The data set contains 11 crystals of two elements. For each, the volume per atom and Fermi velocity were calculated with LDA, using ABINIT 10.8.3.

| crystal | structure | volume per atom (Å³) | mean Fermi velocity (×10⁵ m/s) |
|---|---|---|---|
| TaS2 | R3m | 18.179 | 2.9 |
| VH | rock salt | 7.238 | 3.2 |
| ZrSe2 | fluorite | 22.449 | 3.5 |
| TiSi2 | fluorite | 16.505 | 3.7 |
| CrC | WC type | 7.902 | 3.9 |
| CaSi2 | R-3m | 21.211 | 4.1 |
| WB | WC type | 11.048 | 4.4 |
| CaGe2 | R-3m | 22.548 | 4.5 |
| WSi | WC type | 14.376 | 5.0 |
| HfAg | P4/nmm | 18.038 | 5.0 |
| NbN | rock salt | 10.341 | 9.1 |

Within the present data, the volume per atom gives little indication of the Fermi velocity. Values of the Fermi velocity lie between 2.9 ×10⁵ m/s, for TaS2, and 9.1 ×10⁵ m/s, for NbN.